## Calculated values of density of states near the Fermi level, net spin moment per atom and formation energy for crystals of space group C2/m

For 15 crystals of space group C2/m, the table gives the density of states near the Fermi level, net spin moment per atom and formation energy as we calculate them with PBE, using Quantum ESPRESSO 7.5.

| crystal | DOS within 0.2 eV of the Fermi level (states/eV per atom) | net moment per atom (μB) | formation energy (eV/atom) |
|---|---|---|---|
| Fe4Co2NiPt | 0.86 | 1.864 | -0.0537 |
| Co4Ir | 1.33 | 1.455 | 0.0487 |
| Fe2Ni3 | 0.99 | 1.441 | -0.0259 |
| Co4CuRu | 1.23 | 1.092 | 0.1596 |
| Ni5Pd | 1.69 | 0.622 | 0.0400 |
| FeRuBi2O6 | 0.52 | 0.532 | -0.9230 |
| FeRuSb2O6 | 0.58 | 0.526 | -0.8368 |
| MnSb4 | 0.55 | 0.521 | 0.0581 |
| FeCo2Se4 | 0.58 | 0.348 | -0.2544 |
| Ti2FeS4 | 0.64 | 0.321 | -1.1473 |
| Al2FeRuO6 | 0.57 | 0.290 | -1.0704 |
| FeCo2S4 | 0.42 | 0.271 | -0.4068 |
| Sr2HfRuO6 | 0.28 | 0.200 | -2.5789 |
| CuSnO3 | 0.43 | 0.199 | -1.0704 |
| La2AlRuO6 | 0.46 | 0.100 | -2.6582 |

The net spin moment per atom ranges from 0.100 μB for La2AlRuO6 to 1.864 μB for Fe4Co2NiPt. The net spin moment per atom tends to rise with the density of states near the Fermi level: where the density of states near the Fermi level is higher, the net spin moment per atom is mostly larger too. Ni5Pd and Fe4Co2NiPt go against this tendency: Ni5Pd has the higher density of states near the Fermi level (1.69 states/eV per atom against 0.86 states/eV per atom), yet its net spin moment per atom is smaller, 0.622 μB against 1.864 μB.